### Computed volume per atom and maximum zone-centre phonon frequency without LO shift of crystals with the Heusler structure

The table lists the volume per atom and maximum zone-centre phonon frequency without LO shift of 15 crystals with the Heusler structure, calculated with PBEsol in VASP.

```
crystal	volume per atom (Å³)	max. phonon at Γ, no LO shift (cm⁻¹)
CuHg2Bi	22.01	80.94
CoNi2Si	10.48	298.56
LiGa2Pd	14.08	357.57
TiZnPd2	14.45	216.31
LiLuCu2	16.09	340.91
YCu2Pb	18.44	168.42
Ga2IrRu	13.51	221.16
MnGa2Si	15.23	175.29
CsK2Sb	39.12	110.32
MnAlCo2	11.12	359.73
MgAlRh2	13.70	346.91
ZrAlPd2	16.27	243.44
LiAlCu2	12.32	438.19
TiZnCu2	12.91	262.19
ScCdAg2	18.38	205.35
```

The volume per atom ranges from 10.48 Å³ for CoNi2Si up to 39.12 Å³ for CsK2Sb. Crystals with a higher maximum zone-centre phonon frequency without LO shift mostly have a smaller volume per atom. The trend fails for LiLuCu2 against Ga2IrRu: LiLuCu2 leads in maximum zone-centre phonon frequency without LO shift (340.91 cm⁻¹ against 221.16 cm⁻¹), but its volume per atom is larger (16.09 Å³ against 13.51 Å³).